For each of 9 films that contain phosphorus, the table gives electron affinity, minimum direct gap, ionisation energy and mean nearest-neighbour distance. Values are results of PBE calculations carried out with VASP 6.6.1.

| crystal | crystal structure | film | electron affinity (eV) | minimum direct gap (eV) | ionisation energy (eV) | mean nearest-neighbour distance (Å) |
|---|---|---|---|---|---|---|
| Al4GaP5(100) | I-4 | 13.1 Å | 4.67 | 1.08 | 5.56 | 2.34 |
| Ga6As5P(010) | Cm | 12.1 Å | 3.94 | 1.00 | 4.94 | 2.44 |
| Ga4SbAs2P(010) | Cm | 6.2 Å | 4.69 | 0.56 | 4.98 | 2.45 |
| AlGa3As2P2(010) | Cm | 8.0 Å | 4.05 | 1.59 | 5.25 | 2.39 |
| In3SbAsP(010) | Imm2 | 8.9 Å | 4.12 | 0.57 | 4.70 | 2.65 |
| GaAlP2(100) | P-4m2 | 9.7 Å | 4.50 | 1.37 | 5.51 | 2.36 |
| LiPN2(110) | I-42d | 4.8 Å | 2.85 | 2.83 | 5.69 | 1.69 |
| Mg2PCl(11-20) | P3m1 | 4.0 Å | 3.29 | 2.18 | 5.10 | 2.47 |
| Ga2In3As2P3(100) | Imm2 | 8.3 Å | 3.98 | 1.04 | 5.01 | 2.49 |

At the upper end of the minimum direct gap range is LiPN2(110) with 2.83 eV. At the lower end is Ga4SbAs2P(010) with 0.56 eV. A larger minimum direct gap mostly goes with a higher ionisation energy in this set. The tendency does not hold for Mg2PCl(11-20) compared with Al4GaP5(100). With a larger minimum direct gap (2.18 eV, against 1.08 eV for Al4GaP5(100)), Mg2PCl(11-20) has a lower ionisation energy, 5.10 eV against 5.56 eV. The 5 crystals that contain arsenic have a mean minimum direct gap of 0.95 eV. For the others the mean is 1.87 eV.